For 9 crystals of space group P4/mmm that contain chlorine I ran PBEsol calculations in SIESTA to get the elastic constant C13, volume per atom and band gap. The values are in the table. The mean atomic mass is not a result of the calculations. It follows from the formula. I expect these PBEsol band gaps to be on the low side compared with measurements.

| crystal | mean atomic mass (u) | C13 (GPa) | volume per atom (Å³) | band gap (eV) |
|---|---|---|---|---|
| Cs3RbIBrCl2 | 95 | 4.7 | 44.770 | 4.290 |
| BaSrBiCl | 117 | 5.7 | 36.719 | 0.000 |
| BaSrSbCl | 96 | 6.1 | 35.580 | 0.000 |
| BaSrAsCl | 84 | 8.9 | 31.767 | 0.000 |
| BaSrPCl | 73 | 10.3 | 30.404 | 0.000 |
| BaNa2NCl | 47 | 11.8 | 23.820 | 0.000 |
| RbAg3IBrCl2 | 86 | 12.4 | 27.009 | 0.657 |
| BaNa4S2Cl2 | 40 | 16.8 | 29.514 | 2.311 |
| Li6BrClO2 | 19 | 30.9 | 11.982 | 4.641 |

Of all rows, Li6BrClO2 shows the highest elastic constant C13, at 30.9 GPa. The lowest elastic constant C13 belongs to Cs3RbIBrCl2, at 4.7 GPa. I see a tendency for the elastic constant C13 to be lower where the volume per atom is larger. BaNa4S2Cl2 and BaNa2NCl do not fit the trend: volume per atom 29.514 Å³ against 23.820 Å³, yet elastic constant C13 16.8 GPa against 11.8 GPa, so the elastic constant C13 of BaNa4S2Cl2 is higher. Down the group (BaSrPCl 10.3 GPa, BaSrAsCl 8.9 GPa, BaSrSbCl 6.1 GPa, BaSrBiCl 5.7 GPa) the elastic constant C13 drops steadily, with no step going the other way. Averaged over the 4 crystals that contain strontium, the elastic constant C13 is 7.8 GPa. For the rest it is 15.3 GPa.